Exercise: band gap, surface energy, electron affinity and mean nearest-neighbour distance for a set of films that contain oxygen

The values in the table were not taken from experiment but calculated with PBEsol in VASP: they gave the band gap, surface energy, electron affinity and mean nearest-neighbour distance of 16 films that contain oxygen.

| crystal | crystal structure | film | band gap (eV) | surface energy (J/m²) | electron affinity (eV) | mean nearest-neighbour distance (Å) |
|---|---|---|---|---|---|---|
| LiBO2(010) | P2_1/c | 4.4 Å | 5.3 | 1.14 | 2.1 | 1.40 |
| BeO(11-20) | wurtzite | 4.0 Å | 5.3 | 1.68 | 1.7 | 1.56 |
| SiGeO4(001) | P-42_1m | 11.2 Å | 1.0 | 2.59 | 5.4 | 1.80 |
| Al2O3(11-20) | R-3c | 7.2 Å | 3.2 | 2.13 | 3.7 | 1.82 |
| In2SiSnO7(010) | Cm | 8.9 Å | 2.1 | 1.03 | 4.9 | 1.84 |
| NbCuO3(11-20) | R-3c | 10.3 Å | 0.9 | 0.74 | 4.8 | 1.88 |
| ZnO(110) | zinc blende | 8.1 Å | 1.2 | 1.05 | 4.8 | 1.92 |
| ZnSnO3(0001) | R-3 | 4.7 Å | 2.5 | 0.46 | 4.2 | 1.93 |
| CaTiO3(100) | Pnma | 10.9 Å | 2.7 | 1.06 | 3.7 | 1.95 |
| MgO(10-10) | wurtzite | 17.2 Å | 2.9 | 1.41 | 2.6 | 1.95 |
| ZnSb2O6(001) | P4_2/mnm | 9.3 Å | 0.8 | 2.04 | 6.5 | 1.95 |
| HfSnO4(010) | P2_1/m | 3.4 Å | 2.8 | 1.03 | 5.0 | 1.98 |
| Sr2TiSnO6(100) | I4/m | 8.4 Å | 2.5 | 1.15 | 3.8 | 2.04 |
| ScInO3(100) | C2/m | 11.5 Å | 2.0 | 0.99 | 4.2 | 2.05 |
| In2O3(0001) | R-3c | 9.7 Å | 1.4 | 1.21 | 5.2 | 2.08 |
| Na2O(111) | antifluorite | 12.8 Å | 1.6 | 0.37 | 1.4 | 2.39 |

On the whole, the band gap was smaller where the electron affinity was larger. One exception was HfSnO4(010). Its electron affinity of 5.0 eV was larger than the 1.4 eV of Na2O(111), but its band gap of 2.8 eV was larger than the 1.6 eV of Na2O(111).